For 16 crystals that contain chromium, we calculate the net spin moment per atom, band gap on the k-point mesh and volume per atom with PBE+U, running the calculations in VASP, and collect the results in the table below. Gaps under 0.1 eV are given as zero. Unlike the other columns, the mean atomic mass needs no calculation beyond the formula itself.

```
crystal     structure  net moment per atom (μB)  gap on the k-point mesh (eV)  mean atomic mass (u)  volume per atom (Å³)
Eu2CrGa8       P4/mmm                      1.03                           0.0                    83                 20.68
KCrTlO3          Cmcm                      0.00                           1.0                    57                 18.77
Sr4CrCuO6        Cmcm                      0.00                           0.6                    47                 15.55
VCrO2F2          C2/c                      0.83                           0.9                    29                 14.48
Lu3CrPbO8        Cmcm                      0.08                           0.7                    70                 13.71
La2LuCr3O9     P6_3cm                      0.00                           1.3                    50                 13.65
CrAg2GeO5      P4/nmm                      0.22                           0.0                    47                 13.57
Zn2Cr2SiO7    P-42_1m                      0.00                           2.4                    31                 13.45
VCr2P2O8       P2_1/c                      0.00                           2.5                    27                 12.53
Cr4Sn2O9F2       C2/m                      0.47                           0.0                    37                 12.21
Cr3PbO7        P2_1/m                      0.55                           0.0                    43                 11.94
ZnCr3InO8      P6_3mc                      0.54                           0.0                    36                 11.50
ScCrWO6          P321                      0.33                           2.1                    42                 11.49
VZnCrO4          Imma                      0.00                           1.8                    33                 11.06
Li2MgCr3O8       R-3m                      0.43                           1.1                    23                 10.39
VCr2GaO6           C2                      0.00                           2.1                    32                 10.35
```

The table shows an opposing tendency: a larger net spin moment per atom usually goes with a smaller band gap on the k-point mesh. The trend does not hold for ScCrWO6 and Sr4CrCuO6. The net spin moment per atom of ScCrWO6 (0.33 μB) exceeds that of Sr4CrCuO6 (0.00 μB), while the band gap on the k-point mesh of ScCrWO6 (2.1 eV) is larger than the 0.6 eV of Sr4CrCuO6.